This entry covers 9 films with (100) faces. Their band gap and ionisation energy come from PBEsol calculations run in Quantum ESPRESSO.

<table>
<tr><th>crystal</th><th>crystal structure</th><th>film</th><th>band gap (eV)</th><th>ionisation energy (eV)</th></tr>
<tr><td>Zr4As4C(100)</td><td>I4/mmm</td><td>4.6 Å</td><td>0.570</td><td>4.4</td></tr>
<tr><td>Si3Ge2Sn(100)</td><td>Imm2</td><td>8.0 Å, H-capped</td><td>0.811</td><td>4.4</td></tr>
<tr><td>In5SbAs4(100)</td><td>I-4m2</td><td>4.4 Å</td><td>1.093</td><td>4.8</td></tr>
<tr><td>HgTe(100)</td><td>zinc blende</td><td>4.6 Å</td><td>1.278</td><td>5.0</td></tr>
<tr><td>GaIn2P3(100)</td><td>I-4m2</td><td>4.0 Å</td><td>1.468</td><td>5.3</td></tr>
<tr><td>MgZn3CdSe5(100)</td><td>Imm2</td><td>8.2 Å</td><td>1.752</td><td>5.7</td></tr>
<tr><td>KLaTiO4(100)</td><td>P4/nmm</td><td>9.5 Å</td><td>2.536</td><td>4.5</td></tr>
<tr><td>ZrO2(100)</td><td>P4_2/nmc</td><td>10.8 Å</td><td>3.434</td><td>5.8</td></tr>
<tr><td>Sr2ZrHfO6(100)</td><td>I4/m</td><td>8.6 Å</td><td>3.694</td><td>5.9</td></tr>
</table>

- The band gap ranges from 0.570 eV for Zr4As4C(100) up to 3.694 eV for Sr2ZrHfO6(100).
- A higher ionisation energy tends to come with a larger band gap in this table.
- HgTe(100) and KLaTiO4(100) go against this: HgTe(100) has an ionisation energy of 5.0 eV and KLaTiO4(100) one of 4.5 eV, but the band gap is 1.278 eV for HgTe(100) and 2.536 eV for KLaTiO4(100), so that of HgTe(100) is smaller.
- On average, the band gap comes to 3.221 eV for the 3 crystals that contain oxygen and to 1.162 eV for the remaining ones.